## The outward shift of the neighbours, maximum shift of a host atom and defect formation energy of point defects in crystals that contain antimony

With SevenNet-l3i5+D3(BJ) in SevenNet 0.13.0, the outward shift of the neighbours, maximum shift of a host atom and defect formation energy were calculated for 18 point defects in crystals that contain antimony. The results are listed in the table.

| crystal | crystal structure | defect | mean outward shift of neighbours (Å) | max. shift of a host atom (Å) | defect formation energy (eV) |
|---|---|---|---|---|---|
| AlIn4Sb2P3 | R3m | Al-on-In antisite (site 2 of 4), cell of 30 atoms | -0.169 | 0.187 | -0.5 |
| SbAsTe2S | – | S-on-As antisite, sheet, cell of 35 atoms | 0.062 | 0.539 | 0.3 |
| Sb6Te5Se4 | Cm | Te-on-Se antisite (site 2 of 4), cell of 30 atoms | 0.094 | 0.120 | 0.3 |
| BiSb3Te3S3 | Cm | Bi-on-Te antisite (5-fold site), cell of 30 atoms | -0.043 | 0.240 | 0.4 |
| Ga3SbAs2 | Imm2 | Sb-on-As antisite, cell of 30 atoms | 0.125 | 0.131 | 0.5 |
| BiSbTeSe2 | R3m | Te-on-Bi antisite, cell of 35 atoms | -0.042 | 0.055 | 0.9 |
| Sb4Te3Se3 | C2/m | Sb vacancy (next to 2 Se and 4 Te), cell of 29 atoms | -0.061 | 0.246 | 1.0 |
| AlGaIn2Sb4 | Cm | Al vacancy, cell of 31 atoms | -0.307 | 0.389 | 1.0 |
| BiSb3Te4Se2 | R3m | Sb vacancy (site 1 of 3), cell of 29 atoms | -0.108 | 0.161 | 1.1 |
| Sb2Te2Se | P-1 | Te vacancy (site 1 of 3), cell of 29 atoms | -0.059 | 0.243 | 1.1 |
| BiSbTe2Se | Cm | Sb vacancy (next to 4 Se and 2 Te), cell of 29 atoms | 0.107 | 0.368 | 1.2 |
| BiSbS3 | C2 | S vacancy (next to 1 Bi and 1 Sb), cell of 29 atoms | -0.802 | 1.425 | 1.2 |
| BiSbTe2 | P3m1 | Sb vacancy (site 3 of 3), cell of 35 atoms | 0.132 | 0.148 | 1.3 |
| BiSb3Se6 | R3m | Bi-on-Se antisite (site 6 of 6), cell of 30 atoms | 0.077 | 0.124 | 1.6 |
| AlGaSbP | Cm | Sb vacancy, −1.5% biaxial strain in the (10-10) plane, cell of 35 atoms | -0.435 | 0.662 | 1.6 |
| Sb4Se3S3 | P2_1/m | Sb vacancy (next to 3 S and 3 Se), cell of 39 atoms | 0.035 | 0.215 | 1.7 |
| AlInSbAs | R3m | Al-on-Sb antisite, cell of 28 atoms | -0.061 | 0.112 | 1.8 |
| Ga6Sb2As3P | Pmm2 | Ga vacancy (site 3 of 6), cell of 23 atoms | -0.309 | 0.331 | 2.5 |

At the top of the range in defect formation energy stands the Ga vacancy in Ga6Sb2As3P, with 2.5 eV. At the bottom stands the Al-on-In antisite in AlIn4Sb2P3, with -0.5 eV. In this table, no clear relation is seen between defect formation energy and outward shift of the neighbours.

All defects are taken as neutral, and their energies refer to atoms exchanged with the pure elements.